# Comparing density of states near the Fermi level, surface energy and work function across films that contain nitrogen

In this section we compare 13 films that contain nitrogen. With PBEsol in VASP, we calculate their density of states near the Fermi level, surface energy and work function, which the table lists.

```
crystal,crystal structure,film,DOS within 0.2 eV of the Fermi level (states/eV per atom),surface energy (J/m²),work function (eV)
TaVN(100),P4/nmm,4.6 Å,0.83,3.20,3.981
ZrV2N3(10-10),P-3m1,5.2 Å,0.50,2.26,4.584
Zr4CN3(010),C2/m,8.1 Å,0.40,3.06,2.858
Ba2N(11-20),R-3m,5.9 Å,0.57,0.39,2.146
ZrNbCN(11-20),P3m1,9.4 Å,0.49,3.24,3.629
TiWN2(11-20),P-6m2,4.3 Å,0.78,3.21,4.100
SrCaN(110),P2/m,9.5 Å,0.43,0.59,2.270
Ti2SnBrN3(110),P4/mmm,10.8 Å,0.41,-0.14,4.514
VWCN(11-20),R3m,6.0 Å,0.51,2.37,4.437
Ti3CN2(10-10),P-3m1,7.8 Å,0.40,3.35,3.895
HfTiN2(010),Pmmn,8.7 Å,0.42,1.65,2.452
Zr2HfN3(010),C2/m,9.6 Å,0.34,2.96,3.075
ZrTaN(100),P4/nmm,6.2 Å,1.04,2.37,3.857
```

In this table, the work function and the density of states near the Fermi level show no clear relation. Of all the crystals here, ZrTaN(100) shows the highest density of states near the Fermi level, at 1.04 states/eV per atom, while Zr2HfN3(010) shows the lowest density of states near the Fermi level, at 0.34 states/eV per atom.